Calculated density and volume per atom of crystals of space group I4_1md

Using LAK in VASP, we obtained the density and volume per atom of 6 crystals of space group I4_1md. The table shows them. Mean atomic masses are taken from the formula alone.

```
crystal	density (g/cm³)	volume per atom (Å³)	mean atomic mass (u)
TaP	10.930	16.1	106
NbP	6.292	16.3	62
CaMgF4	2.928	13.3	23
NbN	7.768	11.4	53
NbBi	10.279	24.4	151
NbAs	7.617	18.3	84
```

For volume per atom, NbBi stands at the top with 24.4 Å³. NbN stands at the bottom with 11.4 Å³. The volume per atom largely follows the mean atomic mass. Crystals with a higher mean atomic mass mostly show a larger volume per atom. TaP and NbP go against this trend. The mean atomic mass of TaP is higher (106 u against 62 u). Yet its volume per atom is smaller: 16.1 Å³ against 16.3 Å³. Along NbN 11.4 Å³, NbP 16.3 Å³, NbAs 18.3 Å³, the volume per atom goes up at each step. The series differs in one element, which moves down its group.